We calculated the band gap on the k-point mesh, volume per atom and net spin moment per atom of 8 crystals that contain nickel. The method was PBE+U, and the program was VASP 6.6.1. Zero stands for any gap under 0.1 eV. The mean atomic mass is derived from the formula of each crystal. It is not an output of the calculations.

| crystal | gap on the k-point mesh (eV) | mean atomic mass (u) | volume per atom (Å³) | net moment per atom (μB) |
|---|---|---|---|---|
| CaNi2P2O8 (P-3) | 4.06 | 27 | 13.62 | 0.000 |
| Rb2NiC2O6 (Fdd2) | 3.11 | 32 | 16.49 | 0.000 |
| FeNiAs2O8 (Pc) | 1.69 | 33 | 17.09 | 0.167 |
| K2NiSn2O6 (C222_1) | 1.53 | 43 | 18.98 | 0.182 |
| TlNiSnO4 (P-3m1) | 0.41 | 64 | 15.45 | 0.000 |
| AlNi2O4 (spinel) | 0.00 | 30 | 9.89 | 0.429 |
| Ni2PO5 (I4_1/amd) | 0.00 | 29 | 10.84 | 0.375 |
| Ni2AgF7 (C2/c) | 0.00 | 36 | 12.59 | 0.200 |

There is an inverse tendency between band gap on the k-point mesh and net spin moment per atom. Crystals with a larger band gap on the k-point mesh mostly show a smaller net spin moment per atom. An example against the trend is FeNiAs2O8. Its band gap on the k-point mesh of 1.69 eV exceeds the 0.41 eV of TlNiSnO4. Its net spin moment per atom of 0.167 μB is nonetheless larger than that of TlNiSnO4, which is 0.000 μB.